For each of 7 indium-doped crystals, the maximum atomic spin moment and maximum gap near the Fermi level were calculated with HSE06, using VASP 6.6.1, and are entered in the table. These calculations use geometries relaxed earlier with r2SCAN.

| crystal | crystal structure | defect | max. spin moment of an atom (μB) | max. gap near the Fermi level (eV) |
|---|---|---|---|---|
| SrTiO3 | cubic perovskite | In-doped, cell of 40 atoms | 0.54 | 1.14 |
| CdBr2 | – | In-doped, sheet, cell of 36 atoms | 0.41 | 2.41 |
| Si3Ge3N8 | R3 | In-doped, cell of 28 atoms | 0.50 | 2.91 |
| Sr3Ti2O7 | I4/mmm | In-doped, cell of 48 atoms | 0.33 | 3.02 |
| Mg3ZnGe2O8 | R-3m | In-doped, cell of 28 atoms | 0.23 | 3.15 |
| Mg2SiO4 | P-3m1 | In-doped, cell of 42 atoms | 0.27 | 5.02 |
| BeSiN2 | Pna2_1 | In-doped, cell of 32 atoms | 0.33 | 5.58 |

Range of maximum atomic spin moment: from 0.23 μB for In-doped Mg3ZnGe2O8 up to 0.54 μB for In-doped SrTiO3. On the whole, crystals with a larger maximum gap near the Fermi level have a smaller maximum atomic spin moment, though not without exception. In-doped BeSiN2 goes against this: its maximum gap near the Fermi level is larger than that of In-doped Mg3ZnGe2O8 (5.58 eV against 3.15 eV), yet its maximum atomic spin moment of 0.33 μB is larger than the 0.23 μB of In-doped Mg3ZnGe2O8.